## Phosphorus-doped crystals that contain carbon compared by change in volume per atom and substitution energy

The table below lists the change in volume per atom and substitution energy of 10 phosphorus-doped crystals that contain carbon. I calculated all values with SevenNet-0 in SevenNet 0.13.0.

| crystal | crystal structure | defect | change in volume (%) | substitution energy (eV) |
|---|---|---|---|---|
| SiC | P6_3mc | P-doped, cell of 48 atoms | −0.1 | 0.949 |
| Si5SnC6 | P3m1 | P-doped, cell of 48 atoms | 1.6 | 0.917 |
| Zr5Al2C3 | R-3m | P-doped, cell of 30 atoms | 2.5 | −0.366 |
| TiSi4C5 | R3m | P-doped, cell of 40 atoms | 3.1 | 1.345 |
| Si4GeC3 | P-43m | P-doped, cell of 32 atoms | −1.1 | −1.686 |
| Zr2Ta5C7 | R-3m | P-doped, cell of 42 atoms | 1.8 | 0.457 |
| TaNbC2 | Pmm2 | P-doped, cell of 32 atoms | 2.9 | 0.249 |
| TiTaCN | R3m | P-doped, cell of 28 atoms | 2.5 | 0.857 |
| Zr3CN2 | C2/m | P-doped, cell of 24 atoms | 3.2 | 0.699 |
| Hf3TiC4 | R-3m | P-doped, cell of 32 atoms | 2.0 | −0.355 |

In this table I find no clear connection between the change in volume per atom and the substitution energy. P-doped TiSi4C5 has the highest substitution energy here (1.345 eV), while P-doped Si4GeC3 sits at the other end with −1.686 eV. I treat the defects as neutral and quote their energies for atoms exchanged with the pure elements.